We report the degree of spin polarisation near the Fermi level and density of states near the Fermi level of 6 crystals of three elements, calculated at the LDA level with SIESTA 5.4.2. Prior to these calculations, the geometries were relaxed using r2SCAN. The mean atomic mass is not a calculated result but follows from the formula.

```
crystal   structure  mean atomic mass (u)  degree of spin polarisation (%)  DOS within 0.2 eV of the Fermi level (states/eV per atom)
Co3NiRu         R3m                  67.3                             37.3                                                       1.36
Mn5Al4Ga     P4/mmm                  45.2                             64.6                                                       1.16
Mn2Pd5Pt     P4/mmm                 104.6                              2.9                                                       1.03
VPt4Ge        P-6m2                 150.6                             29.0                                                       0.97
Ba2FeF6      I4/mmm                  49.4                            100.0                                                       0.60
TiVO4         I-4m2                  27.1                             87.7                                                       0.53
```

The highest degree of spin polarisation near the Fermi level in the table belongs to Ba2FeF6 (100.0 %), the lowest to Mn2Pd5Pt (2.9 %). The data show a tendency for mean atomic mass to be lower where degree of spin polarisation near the Fermi level is higher. An exception is VPt4Ge, whose degree of spin polarisation near the Fermi level of 29.0 % exceeds that of Mn2Pd5Pt (2.9 %), yet whose mean atomic mass (150.6 u) is higher than that of Mn2Pd5Pt (104.6 u).